### Calculated density and volume per atom of elemental crystals

The table lists the density and volume per atom of 16 elemental crystals. The values were calculated with PBE in the unnamed code.

```
crystal  structure  density (g/cm³)  volume per atom (Å³)
Y              R32             3.85                 38.36
H             Cmcm             0.10                 16.05
Zr        I4_1/amd             6.42                 23.60
Er             fcc             8.27                 33.59
P           I4/mcm             2.46                 20.92
Ru           Pm-3n            11.81                 14.21
Se            P2/m             4.45                 29.49
Au           P-6m2            18.18                 17.99
W            P-3m1            18.50                 16.50
Sn             R-3             6.98                 28.25
K              P-1             0.88                 73.82
Be            Pmmm             1.51                  9.90
Sb            Cmmm             6.65                 30.42
H           I4/mmm             0.10                 15.94
Ge            Pnnm             4.31                 27.98
B            P-4m2             1.90                  9.43
```

The density does not follow the volume per atom in any clear way here. The mean atomic mass in u, divided by the volume per atom in Å³, gives the density once multiplied by 1.6605. The result is in g/cm³. The volume per atom ranges from 9.43 Å³ for B to 73.82 Å³ for K.